Calculated density, formation energy and mean nearest-neighbour distance of crystals that contain nitrogen

Each of the 12 crystals that contain nitrogen below appears with its density, formation energy and mean nearest-neighbour distance, computed with r2SCAN in VASP.

| crystal | density (g/cm³) | formation energy (eV/atom) | mean nearest-neighbour distance (Å) |
|---|---|---|---|
| In4SbN3 (Pmm2) | 6.8 | 0.0723 | 2.2674 |
| Sn3N4 (Fd-3m) | 7.4 | 0.0417 | 2.1229 |
| In3BN4 (P-43m) | 6.8 | -0.0983 | 1.8378 |
| AlIn5As5N (Pm) | 5.5 | -0.2631 | 2.4577 |
| Ta2W4CN5 (P3m1) | 15.7 | -0.4507 | 2.1943 |
| Nb2MoCN2 (P3m1) | 8.3 | -0.7234 | 2.1579 |
| Al4P3N (Amm2) | 2.5 | -0.7420 | 2.1435 |
| TaSeN (P2_1/c) | 10.4 | -0.8270 | 2.2568 |
| ScBN2 (P3m1) | 3.4 | -0.8443 | 1.6918 |
| SrCN2 (R-3m) | 3.1 | -1.0412 | 1.5823 |
| Hf4CN2 (I4/mmm) | 13.3 | -1.4954 | 2.2347 |
| Y3InN4 (Pmmm) | 6.4 | -1.4979 | 2.4093 |

Among these crystals, the highest formation energy belongs to In4SbN3, at 0.0723 eV/atom, and the lowest to Y3InN4, at -1.4979 eV/atom. The density and the formation energy show no clear relation in this table.